Defect formation energy and maximum shift of a host atom of point defects in crystals that contain zirconium

This table covers 8 point defects in crystals that contain zirconium. The columns give defect formation energy and maximum shift of a host atom, calculated with PBEsol in VASP 6.6.1.

\begin{tabular}{lrrrr}
\hline
crystal & crystal structure & defect & defect formation energy (eV) & max. shift of a host atom (Å) \\
\hline
Zr2SiGeO8 & I-4 & Zr vacancy (site 2 of 2), cell of 23 atoms & 16.73 & 0.5 \\
ZrNbO4 & P-4m2 & O vacancy (4-fold site), cell of 23 atoms & 4.73 & 0.4 \\
SrZrPd2Sb2 & R3m & Zr-on-Sb antisite (3-fold site), cell of 24 atoms & 3.99 & 0.4 \\
ZrWN2 & P-6m2 & Zr vacancy, cell of 31 atoms & 2.94 & 0.2 \\
Zr2Al & P6\_3/mmc & Zr vacancy (11-fold site), cell of 35 atoms & 2.65 & 0.1 \\
ZrHfC2 & R-3m & O interstitial, cell of 29 atoms & 0.70 & 0.2 \\
Zr3NbC4 & R-3m & Nb-on-Zr antisite (site 2 of 2), cell of 32 atoms & 0.44 & 0.1 \\
Zr4AlInN2 & P-6m2 & Al-on-In antisite, −2\% biaxial strain in the (0001) plane, cell of 32 atoms & 0.04 & 0.0 \\
\hline
\end{tabular}

Where the maximum shift of a host atom is larger, the defect formation energy is mostly higher too. The O interstitial in ZrHfC2 does not follow this. Its maximum shift of a host atom is larger than that of the Zr vacancy in Zr2Al, 0.2 Å against 0.1 Å. Yet its defect formation energy is lower: 0.70 eV against 2.65 eV. The Zr vacancy in Zr2SiGeO8 has the largest maximum shift of a host atom in the table, 0.5 Å. The smallest maximum shift of a host atom belongs to the Al-on-In antisite in Zr4AlInN2, with 0.0 Å. The defects carry no charge. Their energies assume atoms are exchanged with the pure elements.